Net spin moment per atom and degree of spin polarisation near the Fermi level of crystals of space group Pmmm

For 16 crystals of space group Pmmm, the net spin moment per atom and degree of spin polarisation near the Fermi level were calculated with WC using FLEUR, and the results are collected in the table below. Structural relaxation was carried out separately, with PBEsol, before the present calculations were run.

| crystal | net moment per atom (μB) | degree of spin polarisation (%) |
|---|---|---|
| FeCoPtRh | 1.293 | 0.6 |
| MnAlNiIr | 1.080 | 11.0 |
| AlCoNiIr | 0.344 | 24.1 |
| SrCaMn2O5 | 0.757 | 28.0 |
| Co3Ni2Ru | 0.946 | 29.6 |
| Fe3Co3Ni2 | 1.675 | 37.5 |
| MnFeNi2 | 1.200 | 40.1 |
| Fe3Co3Pt2 | 1.696 | 42.8 |
| Fe2PdPt | 1.614 | 43.4 |
| MnFeCoPt | 1.018 | 44.2 |
| AlCoRh | 0.676 | 50.8 |
| AlFeNiIr | 0.863 | 52.3 |
| FeNi2Pt | 1.070 | 53.5 |
| Fe3Ni4Pt | 1.362 | 55.0 |
| AlCoNiPt | 0.418 | 56.6 |
| Fe2Ni4PdPt | 1.168 | 61.2 |

Of the crystals listed, Fe2Ni4PdPt has the highest degree of spin polarisation near the Fermi level, at 61.2 %, and FeCoPtRh the lowest degree of spin polarisation near the Fermi level, at 0.6 %. The net spin moment per atom and the degree of spin polarisation near the Fermi level do not appear to be related in any consistent way here. The degrees of spin polarisation near the Fermi level of MnAlNiIr and FeNi2Pt, at 11.0 % and 53.5 %, are well apart, even though their net spin moments per atom are nearly equal at 1.080 μB and 1.070 μB.